Given below are volume per atom and density of 7 crystals of space group C2/m that contain oxygen, as calculated with rev-vdW-DF2 using Quantum ESPRESSO 7.5. The mean atomic mass is not a calculated result. It follows from the formula.

```
crystal    volume per atom (Å³)  mean atomic mass (u)  density (g/cm³)
CdSn3O4                    16.6                    67            6.665
PdP6H12O4                  13.4                    16            1.989
O                          11.9                    16            2.240
Sn2OF2                     18.8                    58            5.138
PdGeO3                     12.5                    45            6.033
Bi2Te2O                    27.9                   138            8.211
Cu2OF2                     11.7                    36            5.133
```

A higher mean atomic mass mostly goes with a higher density here. Against this trend, the density of Sn2OF2 (5.138 g/cm³) is lower than that of PdGeO3 (6.033 g/cm³), even though the mean atomic mass of Sn2OF2 (58 u) is higher than that of PdGeO3 (45 u). Sn2OF2 is less dense than PdGeO3, although its atoms are heavier. This is explained by the room they take up: the volume per atom is 18.8 Å³ for Sn2OF2 against 12.5 Å³ for PdGeO3. Density is mean atomic mass divided by volume per atom. The density ranges from 1.989 g/cm³ for PdP6H12O4 to 8.211 g/cm³ for Bi2Te2O.